## Films with (110) faces that contain oxygen: minimum direct gap and electron affinity

The table below lists 9 films with (110) faces that contain oxygen with their minimum direct gap and electron affinity, all of them calculated with r2SCAN in the unnamed plane-wave code.

```
crystal,crystal structure,film,minimum direct gap (eV),electron affinity (eV)
Bi2SeO6(110),Ccce,5.3 Å,3.560,3.05
Th5Si5Se4O16(110),–,"13 Å, Se at the surface",1.998,3.74
Si2N2O(110),Cmc2_1,18.8 Å,4.534,2.57
BSbO4(110),I4_1/amd,8.9 Å,2.183,6.32
Ba3ZnN2O(110),P4/mmm,14.4 Å,0.616,1.80
WSiO4(110),I4_1md,8.7 Å,0.652,4.26
ZnMoO4(110),P2/c,3.6 Å,3.628,4.25
MgZn2O3(110),Cmc2_1,9.7 Å,2.394,3.43
ZnO(110),P4_2/mnm,9.8 Å,1.534,4.47
```

If you try to line up the electron affinities against the minimum direct gaps, no clear pattern comes out for these crystals. With electron affinities of 4.26 eV and 4.25 eV, WSiO4(110) and ZnMoO4(110) are practically level, while their minimum direct gaps, 0.652 eV and 3.628 eV, differ clearly. Of all the crystals here, the electron affinity is largest for BSbO4(110) (6.32 eV) and smallest for Ba3ZnN2O(110) (1.80 eV).